This table covers 7 crystals that contain gallium and gives Debye temperature, mean nearest-neighbour distance, longitudinal speed of sound and bulk modulus for each. The values come from MACE-MPA-0 calculations run in MACE.

| crystal | elastic Debye temperature (K) | mean nearest-neighbour distance (Å) | longitudinal speed of sound (km/s) | bulk modulus (GPa) |
|---|---|---|---|---|
| AlGa2N3 (P-3m1) | 710.61 | 2.0895 | 7.87 | 216.4 |
| AlGaFe2Co4 (P4/nmm) | 515.36 | 2.4792 | 6.62 | 214.1 |
| Sc2GaInO6 (P-6m2) | 513.39 | 2.0559 | 7.05 | 162.3 |
| Hf2GaPt (Pmmm) | 231.44 | 2.9123 | 3.78 | 139.9 |
| AlGa2Sb3 (P3m1) | 243.54 | 2.6827 | 4.14 | 50.6 |
| AlGaInSb3 (Pmn2_1) | 219.96 | 2.7067 | 3.88 | 46.2 |
| AlGaIn2Sb4 (P3m1) | 209.69 | 2.7431 | 3.74 | 44.5 |

The highest longitudinal speed of sound belongs to AlGa2N3 (7.87 km/s), and the lowest longitudinal speed of sound to AlGaIn2Sb4 (3.74 km/s). Sort the rows by mean nearest-neighbour distance, and the longitudinal speed of sound mostly falls.

AlGa2N3 breaks the tendency. With 2.0895 Å, its mean nearest-neighbour distance is larger than the 2.0559 Å of Sc2GaInO6. Its longitudinal speed of sound of 7.87 km/s is higher than the 7.05 km/s of Sc2GaInO6. The crystals that contain antimony, 3 of them, have a mean longitudinal speed of sound of 3.92 km/s. For those that do not, it is 6.33 km/s.